**Results: band gap, ionisation energy and electron affinity of sheets that contain sulfur**

Below are the band gap, ionisation energy and electron affinity of 8 sheets that contain sulfur. Every value was computed with LDA using ABINIT 10.8.3. The geometries used here come from an earlier relaxation with PBE+D3(BJ).

| crystal | form | band gap (eV) | ionisation energy (eV) | electron affinity (eV) |
|---|---|---|---|---|
| PtSnS4 | 3 layers | 0.972 | 6.144 | 5.2 |
| GeS2 | 2 layers | 1.058 | 5.772 | 4.7 |
| WSeS | 2 layers | 1.313 | 5.846 | 4.5 |
| MoS2 | 2 layers | 1.148 | 5.640 | 4.5 |
| WMo2S6 | single layer | 1.715 | 6.087 | 4.4 |
| WMoS4 | single layer | 1.783 | 6.049 | 4.3 |
| WS2 | 2 layers | 1.299 | 5.502 | 4.2 |
| GaS | single layer | 2.316 | 6.443 | 4.1 |

The band gap is largest for GaS and smallest for PtSnS4, at 2.316 eV and 0.972 eV respectively. Crystals with a larger band gap mostly show a smaller electron affinity, with some exceptions. This does not hold for WMo2S6 and WS2. The band gap of WMo2S6 is larger (1.715 eV against 1.299 eV), but its electron affinity of 4.4 eV is larger than the 4.2 eV of WS2.